Calculations with LDA in Quantum ESPRESSO have given us the density, mean nearest-neighbour distance and formation energy of 6 crystals that contain antimony, which are set out in the table below. Unlike the other columns, the mean atomic mass was not calculated but taken from the formula of each crystal.

\begin{tabular}{lrrrr}
\hline
crystal & density (g/cm³) & mean nearest-neighbour distance (Å) & formation energy (eV/atom) & mean atomic mass (u) \\
\hline
Tl2BiSb (P-4m2) & 8.270 & 2.876 & 0.20 & 184.88 \\
B6Sb5As (P3m1) & 6.166 & 2.194 & 0.34 & 62.38 \\
Zr5SiSb3 (P6\_3/mcm) & 7.867 & 2.788 & -0.92 & 94.39 \\
La4Sb3As (Pm-3m) & 6.538 & 3.162 & -1.30 & 124.48 \\
In6SbAs3N2 (P3m1) & 6.211 & 2.389 & 0.06 & 88.62 \\
NaSbTe2 (R-3m) & 5.577 & 3.070 & -0.44 & 99.99 \\
\hline
\end{tabular}

On the whole, crystals with a higher mean atomic mass also tend to have a larger mean nearest-neighbour distance, although the trend is not without exceptions. The comparison between Tl2BiSb and La4Sb3As runs the other way. Although the mean atomic mass of Tl2BiSb is higher, at 184.88 u against 124.48 u, its mean nearest-neighbour distance is smaller, at 2.876 Å against 3.162 Å. The largest mean nearest-neighbour distance in the table belongs to La4Sb3As (3.162 Å), and the smallest to B6Sb5As (2.194 Å).